# Crystals of space group P-43m: computed Poisson's ratio and estimated Vickers hardness

For 15 crystals of space group P-43m, Poisson's ratio and estimated Vickers hardness were calculated with MACE-MPA-0+D3(BJ) in MACE 0.3.16. The table sums up what came out. Keep in mind that the mean atomic mass is taken from the formula rather than calculated.

```json
[
  {"crystal": "GaIn3Sb4", "Poisson's ratio": 0.32, "estimated Vickers hardness (GPa)": 2.8, "mean atomic mass (u)": 113},
  {"crystal": "In4Sb3P", "Poisson's ratio": 0.34, "estimated Vickers hardness (GPa)": 2.6, "mean atomic mass (u)": 107},
  {"crystal": "Ga3InSb4", "Poisson's ratio": 0.31, "estimated Vickers hardness (GPa)": 3.4, "mean atomic mass (u)": 101},
  {"crystal": "In4As3P", "Poisson's ratio": 0.34, "estimated Vickers hardness (GPa)": 3.4, "mean atomic mass (u)": 89},
  {"crystal": "In4SbP3", "Poisson's ratio": 0.34, "estimated Vickers hardness (GPa)": 3.5, "mean atomic mass (u)": 84},
  {"crystal": "Al4Sb3As", "Poisson's ratio": 0.31, "estimated Vickers hardness (GPa)": 4.1, "mean atomic mass (u)": 69},
  {"crystal": "In4PN3", "Poisson's ratio": 0.36, "estimated Vickers hardness (GPa)": 5.5, "mean atomic mass (u)": 67},
  {"crystal": "SiSn3C4", "Poisson's ratio": 0.33, "estimated Vickers hardness (GPa)": 10.0, "mean atomic mass (u)": 54},
  {"crystal": "Al4As3P", "Poisson's ratio": 0.32, "estimated Vickers hardness (GPa)": 5.6, "mean atomic mass (u)": 45},
  {"crystal": "SiGe3C4", "Poisson's ratio": 0.23, "estimated Vickers hardness (GPa)": 17.6, "mean atomic mass (u)": 37},
  {"crystal": "Al4AsP3", "Poisson's ratio": 0.32, "estimated Vickers hardness (GPa)": 6.4, "mean atomic mass (u)": 34},
  {"crystal": "Si3SnC4", "Poisson's ratio": 0.24, "estimated Vickers hardness (GPa)": 17.4, "mean atomic mass (u)": 31},
  {"crystal": "Al4AsN3", "Poisson's ratio": 0.36, "estimated Vickers hardness (GPa)": 7.5, "mean atomic mass (u)": 28},
  {"crystal": "Si3GeC4", "Poisson's ratio": 0.22, "estimated Vickers hardness (GPa)": 22.3, "mean atomic mass (u)": 26},
  {"crystal": "GaB3N4", "Poisson's ratio": 0.23, "estimated Vickers hardness (GPa)": 30.5, "mean atomic mass (u)": 20}
]
```

Of all the crystals listed, GaB3N4 has the highest estimated Vickers hardness (30.5 GPa) and In4Sb3P the lowest (2.6 GPa). Sorting by mean atomic mass mostly sorts by estimated Vickers hardness in reverse: crystals with a higher mean atomic mass generally show a lower estimated Vickers hardness.

The trend breaks for SiGe3C4 and Al4AsN3. With 37 u against 28 u, the mean atomic mass of SiGe3C4 is higher, while its estimated Vickers hardness of 17.6 GPa is higher than the 7.5 GPa of Al4AsN3. Another exception is SiSn3C4 compared with Al4AsP3. SiSn3C4 has the higher mean atomic mass (54 u against 34 u), yet its estimated Vickers hardness of 10.0 GPa is higher than the 6.4 GPa of Al4AsP3.